For 7 crystals with the rock-salt structure that contain tellurium, the Fermi velocity and lattice parameter a were calculated with WC using SIESTA 5.4.2, and the results are collected in the following table.

```
crystal,mean Fermi velocity (×10⁵ m/s),a (Å)
HgTe,7.920,5.956
InTe,9.969,6.195
GaTe,11.571,5.862
CdTe,5.681,5.979
LaTe,6.814,6.419
FeTe,2.078,5.412
AlTe,10.011,5.840
```

Of the crystals listed, LaTe has the largest lattice parameter a (6.419 Å), while the smallest lattice parameter a belongs to FeTe (5.412 Å). Neither a rising nor a falling tendency of the Fermi velocity with the lattice parameter a can be made out in these data. A steady rise of the lattice parameter a is seen in AlTe 5.840 Å, GaTe 5.862 Å, InTe 6.195 Å, a series whose members differ only in one element taken from successive rows of the same group.